Films that contain hafnium: surface energy and work function

Below are 6 films that contain hafnium. For each, surface energy and work function were calculated with PBEsol, using GPAW 26.7.0.

| crystal | crystal structure | film | surface energy (J/m²) | work function (eV) |
|---|---|---|---|---|
| HfPt2TeSe5(010) | Cm | 5.6 Å | 0.86 | 5.05 |
| HfPtSi(110) | Pnma | 6.7 Å | 2.39 | 4.15 |
| Hf2SiSn(010) | P2_1/m | 7.8 Å | 1.63 | 3.92 |
| HfTi3N2(010) | Amm2 | 7.0 Å | 2.43 | 3.64 |
| HfMoSi(100) | Pnma | 13.8 Å | 3.18 | 3.38 |
| HfSi(100) | Pnma | 10.2 Å | 2.70 | 2.86 |

Sorted by surface energy, the crystals show a mostly falling work function. A crystal with a higher surface energy usually has a smaller work function. HfPtSi(110) does not follow this. Its surface energy is higher than that of Hf2SiSn(010), 2.39 J/m² against 1.63 J/m². Yet its work function is larger: 4.15 eV against 3.92 eV. The surface energy is highest for HfMoSi(100) (3.18 J/m²) and lowest for HfPt2TeSe5(010) (0.86 J/m²).